This table lists the formation energy and volume per atom of 19 crystals that contain oxygen, as calculated with SevenNet-l3i5+D3(BJ) in SevenNet 0.13.0.

```
crystal                    formation energy (eV/atom)  volume per atom (Å³)
ZrSiO4 (P-6m2)                                -2.9155                23.868
Si3SnO8 (P3m1)                                -2.3239                19.632
MgSnO2 (P4mm)                                 -1.8000                16.633
BaSr2Nb2O8 (R3m)                              -2.8590                16.588
TiSi3O8 (C2)                                  -2.8178                16.521
SrY2SnO6 (R32)                                -2.7119                15.368
BaSrZr2O6 (P4/mmm)                            -3.2965                14.845
Na2GeO2 (P2_12_12_1)                          -1.5722                14.583
CaZrO3 (cubic perovskite)                     -3.1284                14.199
LuY2ScO6 (I-42m)                              -2.9552                14.090
NaBiO3 (R-3c)                                 -1.1892                13.573
BaTi2PbO6 (Amm2)                              -2.7738                12.868
CaSnO3 (Pnma)                                 -2.3780                12.590
MgGeO3 (P4mm)                                 -1.9496                11.482
AlGaIn2O6 (P-6m2)                             -2.0730                11.426
Sc3Zn2AlO8 (R-3m)                             -2.8667                11.350
AlGaO3 (R-3)                                  -2.5043                 9.220
ZrSi3O8 (C2/m)                                -2.7414                 9.050
LiHO (P4/nmm)                                 -1.5952                 8.365
```

With 23.868 Å³, ZrSiO4 has the largest volume per atom listed, while LiHO has the smallest at 8.365 Å³. Volume per atom shows no clear dependence on formation energy here. Of the crystals in the table, 4 contain silicon. Their mean volume per atom is 17.268 Å³, while the remaining ones average 13.145 Å³. A similar formation energy does not imply a similar volume per atom: ZrSiO4 and BaSr2Nb2O8 have -2.9155 eV/atom and -2.8590 eV/atom, but 23.868 Å³ and 16.588 Å³.

These results do not establish that all of the crystals can be made, and some exist only on paper.